# Values of refractive index at 589 nm, band gap, median optical transition energy and onset of strong absorption in crystals of space group P4mm

The table below lists the refractive index at 589 nm, band gap, median optical transition energy and onset of strong absorption of 6 crystals of space group P4mm, all calculated with HSE06 in VASP.

```
crystal	refractive index at 589 nm	band gap (eV)	median optical transition energy (eV)	onset of absorption above 10 per μm (eV)
BaTiO3	2.22	3.35	9.2	4.4
LiNbO3	1.99	3.49	9.1	5.3
PbTiO3	2.29	3.20	8.0	4.7
NaNbO3	2.08	3.14	8.0	4.2
AgNbO3	2.29	2.83	7.9	4.2
TiSnO3	2.38	2.23	7.6	3.7
```

- On the whole, the band gap goes up with the median optical transition energy: where the median optical transition energy is higher, the band gap is mostly larger too.
- An example that does not fit is BaTiO3, whose median optical transition energy of 9.2 eV is higher than the 9.1 eV of LiNbO3, while its band gap, at 3.35 eV, is smaller than the 3.49 eV of LiNbO3.
- LiNbO3 has the largest band gap in the table, at 3.49 eV. The smallest band gap belongs to TiSnO3, at 2.23 eV.